### Change in volume per atom and distance to the site's neighbours of molybdenum-doped crystals

For 14 molybdenum-doped crystals I calculated the change in volume per atom and distance to the site's neighbours with EAM, using LAMMPS, and collected the results below.

```json
[
  {"crystal": "Fe2Ni", "crystal structure": "CdI2 type", "defect": "Mo-doped, cell of 27 atoms", "change in volume (%)": 1.363, "mean distance to neighbours (Å)": 2.532},
  {"crystal": "ZrFe2", "crystal structure": "cubic Laves", "defect": "Mo-doped, cell of 24 atoms", "change in volume (%)": 1.970, "mean distance to neighbours (Å)": 2.486},
  {"crystal": "FeNi3", "crystal structure": "I4/mmm", "defect": "Mo-doped, cell of 32 atoms", "change in volume (%)": 0.877, "mean distance to neighbours (Å)": 2.544},
  {"crystal": "Fe", "crystal structure": "bcc", "defect": "Mo-doped, cell of 32 atoms", "change in volume (%)": 0.839, "mean distance to neighbours (Å)": 2.525},
  {"crystal": "Cu", "crystal structure": "fcc", "defect": "Mo-doped, cell of 27 atoms", "change in volume (%)": 1.425, "mean distance to neighbours (Å)": 2.589},
  {"crystal": "Ni", "crystal structure": "fcc", "defect": "Mo-doped, cell of 27 atoms", "change in volume (%)": 1.234, "mean distance to neighbours (Å)": 2.525},
  {"crystal": "ZrNi5", "crystal structure": "F-43m", "defect": "Mo-doped, cell of 24 atoms", "change in volume (%)": -0.442, "mean distance to neighbours (Å)": 2.753},
  {"crystal": "Ti", "crystal structure": "hcp", "defect": "Mo-doped, +1.6% biaxial strain in the (0001) plane, cell of 36 atoms", "change in volume (%)": -0.076, "mean distance to neighbours (Å)": 2.926},
  {"crystal": "Co3W", "crystal structure": "P6_3/mmc", "defect": "Mo-doped, cell of 24 atoms", "change in volume (%)": 2.418, "mean distance to neighbours (Å)": 2.599},
  {"crystal": "Ta", "crystal structure": "bcc", "defect": "Mo-doped, cell of 32 atoms", "change in volume (%)": -0.486, "mean distance to neighbours (Å)": 2.867},
  {"crystal": "TiAu4", "crystal structure": "I4/m", "defect": "Mo-doped, cell of 30 atoms", "change in volume (%)": -0.264, "mean distance to neighbours (Å)": 2.895},
  {"crystal": "TaCo2", "crystal structure": "cubic Laves", "defect": "Mo-doped, cell of 24 atoms", "change in volume (%)": 2.319, "mean distance to neighbours (Å)": 2.470},
  {"crystal": "W", "crystal structure": "bcc", "defect": "Mo-doped, cell of 32 atoms", "change in volume (%)": 0.026, "mean distance to neighbours (Å)": 2.740},
  {"crystal": "Fe2Co3Ni3", "crystal structure": "P-4m2", "defect": "Mo-doped, cell of 32 atoms", "change in volume (%)": 1.048, "mean distance to neighbours (Å)": 2.558}
]
```

Crystals with a larger change in volume per atom mostly have a smaller distance to the site's neighbours, though not in every case. Mo-doped Co3W and Mo-doped Fe go against this. Mo-doped Co3W has the larger change in volume per atom of the two (2.418 % against 0.839 %), yet its distance to the site's neighbours is larger: 2.599 Å against 2.525 Å. Mo-doped Co3W has the largest change in volume per atom in the table at 2.418 %, and Mo-doped Ta the smallest at -0.486 %.